The table below lists the net spin moment per atom and band gap of 6 crystals of space group I-4m2 that contain oxygen, as calculated with PBE in VASP 6.6.1. Prior to these calculations, all structures were relaxed with PBEsol. The mean atomic mass given in the table is not a result of the calculations but follows directly from the formula.

| crystal | mean atomic mass (u) | net moment per atom (μB) | band gap (eV) |
|---|---|---|---|
| Ba2Mn3As2O2 | 69 | 0.470 | 0.00 |
| HfVO4 | 49 | 0.167 | 0.00 |
| LiCr4BiO8 | 39 | 0.000 | 1.28 |
| TiNbO4 | 34 | 0.102 | 0.00 |
| LiCr4SbO8 | 33 | 0.000 | 0.98 |
| LiCr4AsO8 | 30 | 0.000 | 0.88 |

The table shows a broad inverse tendency: where the net spin moment per atom is larger, the band gap is usually smaller. The 3 crystals that contain chromium have a mean net spin moment per atom of 0.000 μB, compared with 0.246 μB for the remainder.